The table lists 8 point defects in crystals that contain oxygen with their distance to the site's neighbours and change in volume per atom. All values come from MACE-MPA-0+D3(BJ) calculations run in MACE 0.3.16.

```
crystal	crystal structure	defect	mean distance to neighbours (Å)	change in volume (%)
SnO2	P4_2/mnm	Zn-doped, cell of 24 atoms	2.07	-0.84
In2O3	R-3c	Si-doped, cell of 30 atoms	1.86	-3.85
CaCdO2	P4/mmm	Al-doped, +3.6% biaxial strain in the (001) plane, cell of 32 atoms	2.05	-1.26
MgZn2O3	P3m1	Li-doped, cell of 36 atoms	2.00	-0.36
ScGaO3	R3c	Cd-doped, cell of 40 atoms	2.29	3.40
LiVO3	R-3	25% Pb	2.51	13.74
ZnN2O6	Pa-3	Au-doped, cell of 36 atoms	2.37	3.36
SnSiO4	P2	8.33% Cl	2.18	8.72
```

In the table, LiVO3 with 25% Pb has the largest distance to the site's neighbours. That value is 2.51 Å. At the other end sits Si-doped In2O3, with 1.86 Å. The change in volume per atom and the distance to the site's neighbours tend to move together. A larger change in volume per atom usually comes with a larger distance to the site's neighbours. There can be exceptions. SnSiO4 with 8.33% Cl and Au-doped ZnN2O6 break the pattern. The change in volume per atom of SnSiO4 with 8.33% Cl is larger: 8.72 % against 3.36 %. But its distance to the site's neighbours is smaller: 2.18 Å against 2.37 Å.